## Calculated effective electron mass and band gap for crystals that contain oxygen

The table below covers 6 crystals that contain oxygen and gives the effective electron mass and band gap of each. AM05 calculations in SIESTA supply every value. All structures use geometries that PBEsol relaxed beforehand.

```
crystal      structure  electron mass (mₑ)  band gap (eV)
Ba3SrSn4O12       Pmm2                0.27          1.006
AlInO3            R-3c                0.29          2.135
AlGaO3             R32                0.33          3.940
HfSiGeSnO8          P2                0.38          2.325
KYHf2O6          I-42m                1.28          4.044
YTaO4             P2/c                1.63          3.928
```

In most cases, a crystal whose band gap is larger also has a larger effective electron mass. AlGaO3 breaks the pattern relative to HfSiGeSnO8. Its band gap is larger (3.940 eV against 2.325 eV), while its effective electron mass is smaller (0.33 mₑ against 0.38 mₑ). The band gap ranges from 1.006 eV for Ba3SrSn4O12 to 4.044 eV for KYHf2O6. With band gaps of 3.940 eV and 3.928 eV, AlGaO3 and YTaO4 are almost alike in this respect. Their effective electron masses, 0.33 mₑ and 1.63 mₑ, are not.